Calculated mean nearest-neighbour distance, density and band gap of crystals that contain oxygen

We calculated the mean nearest-neighbour distance, density and band gap of 10 crystals that contain oxygen with PBE+D3(BJ), using CP2K 2026.2, and collect the results in the table below.

| crystal | structure | mean nearest-neighbour distance (Å) | density (g/cm³) | band gap (eV) |
|---|---|---|---|---|
| BiClO | P4/nmm | 2.6002 | 7.604 | 2.523 |
| KTlO2 | R-3m | 2.4522 | 7.068 | 0.896 |
| HgBiO2 | P6_3/mmc | 2.3032 | 9.125 | 0.000 |
| SrSnO3 | Imma | 2.1747 | 6.110 | 1.476 |
| In2O3 | Ia-3 | 2.1662 | 6.784 | 0.884 |
| CuSnO2 | Pm | 2.0900 | 6.183 | 0.000 |
| AlBiO3 | R3c | 1.9903 | 8.450 | 2.616 |
| Al2CO | R3m | 1.9095 | 3.000 | 0.000 |
| Ga2SiGeO7 | Cm | 1.7310 | 4.698 | 2.500 |
| LiNO2 | Imm2 | 1.5148 | 2.135 | 2.084 |

In general, the density increases with the mean nearest-neighbour distance, so that a larger mean nearest-neighbour distance mostly goes along with a higher density. Comparing SrSnO3 and AlBiO3 shows a deviation from this behaviour, since SrSnO3 combines a larger mean nearest-neighbour distance (2.1747 Å against 1.9903 Å) with a density that is lower (6.110 g/cm³ against 8.450 g/cm³). The largest mean nearest-neighbour distance in the table belongs to BiClO (2.6002 Å) and the smallest mean nearest-neighbour distance to LiNO2 (1.5148 Å).